We computed minimum optical phonon frequency, elastic constant C11, shear modulus and elastic constant C12 with SevenNet-0 in SevenNet 0.13.0 for 14 crystals that contain tin, and the table gives the results.

| crystal | min. optical phonon at Γ (cm⁻¹) | C11 (GPa) | shear modulus (GPa) | C12 (GPa) |
|---|---|---|---|---|
| SiSnC2 (R3m) | 174 | 334 | 90 | 136 |
| Mg2GeSnO6 (R3) | 158 | 286 | 72 | 125 |
| Mn6InSnC2 (P4/mmm) | 47 | 224 | 45 | 151 |
| MgPt4Sn (F-43m) | -54 | 171 | 18 | 156 |
| GeSnCO (R3m) | 94 | 162 | 20 | 146 |
| SrMoSnO6 (P312) | 69 | 162 | 29 | 93 |
| ZrNiSn (P-62m) | 63 | 159 | 25 | 114 |
| FeSnBi2O6 (R3) | 75 | 153 | 29 | 100 |
| CoNi2Sn6 (P-3m1) | 48 | 109 | 20 | 69 |
| CaSnS2 (R-3m) | -59 | 85 | 25 | 33 |
| Ag2AuSn (P3m1) | 34 | 68 | 6 | 62 |
| Ca2Hg3Sn (R-3m) | -28 | 63 | 8 | 39 |
| Sn2PbTe2Se (P3m1) | 12 | 57 | 13 | 31 |
| CdSn2Te2Se (P3m1) | 21 | 57 | 14 | 34 |

The shear modulus and the minimum optical phonon frequency move in the same direction for most of these crystals, with a higher shear modulus generally meaning a higher minimum optical phonon frequency. Look at Mn6InSnC2 and GeSnCO to see that the rule is not strict: Mn6InSnC2 has a higher shear modulus (45 GPa against 20 GPa), but a lower minimum optical phonon frequency (47 cm⁻¹ against 94 cm⁻¹). Ag2AuSn and CaSnS2 form one more exception. Although CaSnS2 has the higher shear modulus (25 GPa, compared with 6 GPa for Ag2AuSn), the minimum optical phonon frequency of CaSnS2 is lower, at -59 cm⁻¹ against 34 cm⁻¹. Among the crystals that contain carbon, 3 in number, the mean minimum optical phonon frequency is 105 cm⁻¹. For the other crystals it is 31 cm⁻¹.

In the table, a negative frequency marks an imaginary one. An imaginary frequency means the structure is not stable in this form. Calculations of this kind don't tell us whether all of these crystals can be made. Some of them exist only on paper.